Each row gives one of 11 crystals that contain chromium. The columns hold the volume per atom and maximum atomic spin moment, as calculated with PBE+U in VASP.

| crystal | volume per atom (Å³) | max. spin moment of an atom (μB) |
|---|---|---|
| CrNiBi2O6 (C2/c) | 12.3 | 2.3 |
| La2LuCr3O9 (P6_3cm) | 13.7 | 2.9 |
| Cr5Fe3O14 (P31m) | 15.5 | 3.8 |
| Mn3Cr8FeO16 (Cm) | 11.3 | 4.6 |
| CrBi2O5 (Cmc2_1) | 15.2 | 2.1 |
| LaCrAgO4 (P4/nmm) | 13.8 | 2.6 |
| CsCrCoO4 (Pmmn) | 14.6 | 2.1 |
| BaNb2Cr2O9 (Cmc2_1) | 13.8 | 3.0 |
| CrIn2NiO6 (P2_1/c) | 10.9 | 2.2 |
| CrAg2F6 (P-3m1) | 14.8 | 2.9 |
| Cr5Ag2Ge4O14 (P1) | 14.4 | 3.7 |

No clear link between volume per atom and maximum atomic spin moment appears here.